# Density of states near the Fermi level and defect formation energy for titanium vacancies

The following density of states near the Fermi level and defect formation energy of 12 titanium vacancies come from calculations I ran in Quantum ESPRESSO with PBEsol.

| crystal | crystal structure | defect | DOS within 0.4 eV of the Fermi level (states/eV per atom) | defect formation energy (eV) |
|---|---|---|---|---|
| Ti3TaSi4 | Pmmm | Ti vacancy (site 1 of 3), cell of 31 atoms | 0.60 | 1.9 |
| TiTaAl2 | Pmmm | Ti vacancy, cell of 31 atoms | 0.66 | 2.1 |
| Ti | hcp | Ti vacancy, cell of 35 atoms | 1.28 | 2.2 |
| HfTiN2 | P4/mmm | Ti vacancy, cell of 31 atoms | 0.39 | 2.8 |
| TiCo2NiSi5 | Imm2 | Ti vacancy, cell of 35 atoms | 0.44 | 2.9 |
| TiCoNiSi6 | P3m1 | Ti vacancy, cell of 35 atoms | 0.31 | 3.1 |
| HfTi4N5 | C2/m | Ti vacancy (site 2 of 2), cell of 29 atoms | 0.33 | 3.3 |
| ZrTi3N4 | Pm-3m | Ti vacancy, cell of 31 atoms | 0.41 | 3.6 |
| Ti2Si3Ge | C222 | Ti vacancy (site 3 of 3), cell of 23 atoms | 0.45 | 4.0 |
| HfTiNb2N4 | Pmm2 | Ti vacancy, cell of 31 atoms | 0.37 | 4.2 |
| ZrHfTi2Si8 | C222 | Ti vacancy, cell of 35 atoms | 0.39 | 4.4 |
| Ti2CN | P4/mmm | Ti vacancy (next to 4 C and 2 N), cell of 31 atoms | 0.28 | 6.8 |

I see a general tendency for the defect formation energy to decrease as the density of states near the Fermi level increases. The tendency does not hold for the Ti vacancy in Ti2Si3Ge and the Ti vacancy in HfTiN2. Although the Ti vacancy in Ti2Si3Ge has the higher density of states near the Fermi level, 0.45 states/eV per atom compared with 0.39 states/eV per atom, its defect formation energy of 4.0 eV is higher than the 2.8 eV of the Ti vacancy in HfTiN2. At the top end of density of states near the Fermi level is the Ti vacancy in Ti with 1.28 states/eV per atom. At the bottom end is the Ti vacancy in Ti2CN with 0.28 states/eV per atom. The defect energies are for neutral defects, with atoms exchanged with the pure elements.